This table collects our HSE06@PBE results for the band gap, ionisation energy and electron affinity of 15 films that contain potassium. We run all calculations in GPAW 26.7.0. All structures have already been relaxed with r2SCAN, and we use them as they are.

\begin{tabular}{lrrrrr}
\hline
crystal & crystal structure & film & band gap (eV) & ionisation energy (eV) & electron affinity (eV) \\
\hline
K2PtC2(11-20) & P-3m1 & 5.2 Å & 1.41 & 2.032 & 0.619 \\
KClO3(010) & P2\_1/m & 16.8 Å & 6.92 & 7.788 & 0.863 \\
K2S(111) & antifluorite & 8.5 Å & 2.90 & 3.940 & 1.039 \\
K2SiF6(110) & Fm-3m & 5.7 Å & 8.90 & 10.058 & 1.157 \\
K2Te(111) & antifluorite & 4.8 Å & 2.59 & 3.912 & 1.317 \\
KNaTe(001) & Pnma & 9.2 Å & 2.51 & 3.962 & 1.456 \\
KYS2(11-20) & R-3m & 8.1 Å & 3.66 & 5.382 & 1.719 \\
K2NaAlF6(110) & Fm-3m & 8.6 Å & 7.42 & 9.292 & 1.875 \\
KLuS2(11-20) & R-3m & 6.0 Å & 3.05 & 4.999 & 1.947 \\
KAuS(100) & Cmcm & 6.3 Å & 3.07 & 5.258 & 2.192 \\
KIO3(11-20) & R3m & 6.2 Å & 4.78 & 7.133 & 2.357 \\
KSb2(010) & C2/m & 6.3 Å & 0.15 & 2.511 & 2.359 \\
KAgBr2(10-10) & P-3m1 & 3.7 Å & 3.59 & 6.314 & 2.721 \\
KMgBi(100) & P4/nmm & 7.3 Å & 0.84 & 3.881 & 3.038 \\
K2PtBr6(111) & Fm-3m & 18.3 Å & 2.23 & 7.027 & 4.798 \\
\hline
\end{tabular}

As a tendency, the table pairs a larger band gap with a higher ionisation energy. The tendency does not hold for KLuS2(11-20) and K2PtBr6(111). Although KLuS2(11-20) has the larger band gap of the two, 3.05 eV against 2.23 eV, its ionisation energy of 4.999 eV is lower than the 7.027 eV of K2PtBr6(111). K2SiF6(110) has the largest band gap in the table, 8.90 eV, and KSb2(010) has the smallest band gap, 0.15 eV.